The following 7 crystals of four elements were calculated with PBE. The program was VASP. The table shows their mean nearest-neighbour distance, degree of spin polarisation near the Fermi level and maximum atomic spin moment. One column differs in kind. The mean atomic mass follows from the formula and is not a calculated result.

| crystal | structure | mean nearest-neighbour distance (Å) | mean atomic mass (u) | degree of spin polarisation (%) | max. spin moment of an atom (μB) |
|---|---|---|---|---|---|
| FeCo2NiB4 | Pm | 1.958 | 34 | 28.50 | 0.43 |
| Ti3Sn3S2O2 | C2 | 2.260 | 60 | 7.16 | 0.53 |
| Hf4Cr2CN | P-3m1 | 2.413 | 105 | 1.46 | 2.44 |
| CaFe2PbO6 | P4/mmm | 2.064 | 45 | 26.00 | 2.92 |
| AlFeAsN | P3m1 | 2.048 | 43 | 48.06 | 3.19 |
| MnInNiSn | F-43m | 2.881 | 87 | 17.64 | 3.69 |
| TbY2ClO4 | P4/mmm | 2.364 | 55 | 94.82 | 5.84 |

On the whole, the mean atomic mass is lower where the degree of spin polarisation near the Fermi level is higher. This is a tendency, not a law. TbY2ClO4 is an exception. Its degree of spin polarisation near the Fermi level is higher than that of FeCo2NiB4 (94.82 % against 28.50 %). Yet its mean atomic mass, 55 u, is higher than that of FeCo2NiB4, 34 u. The degree of spin polarisation near the Fermi level spans a range from 1.46 % for Hf4Cr2CN to 94.82 % for TbY2ClO4.